The numbers below are calculated, not measured. They give formation energy and density for 7 crystals of three elements, from revPBE runs in SIESTA 5.4.2. The mean atomic mass follows from the formula alone. The calculations don't give it.

\begin{tabular}{lrrrr}
\hline
crystal & structure & formation energy (eV/atom) & density (g/cm³) & mean atomic mass (u) \\
\hline
ZnGeN2 & P3m1 & 0.003 & 5.570 & 42 \\
TiNbMo2 & P2/m & -0.066 & 8.273 & 83 \\
CuAg3Cl4 & P-43m & -0.507 & 4.145 & 66 \\
InAlN2 & P-4m2 & -0.570 & 5.273 & 42 \\
FeCoF4 & Cmmm & -1.893 & 4.159 & 32 \\
ZrGeO4 & Cmmm & -2.247 & 5.346 & 38 \\
ZrGeO4 & I4\_1/a & -2.433 & 5.734 & 38 \\
\hline
\end{tabular}

Mean atomic mass and formation energy tend to go together. Where the mean atomic mass is higher, the formation energy is usually higher too. ZnGeN2 and CuAg3Cl4 are a counterexample. With 66 u against 42 u, CuAg3Cl4 has the higher mean atomic mass. But its formation energy is lower: -0.507 eV/atom, against 0.003 eV/atom for ZnGeN2. For formation energy, ZnGeN2 is at the top with 0.003 eV/atom. ZrGeO4 (I4_1/a) is at the bottom with -2.433 eV/atom.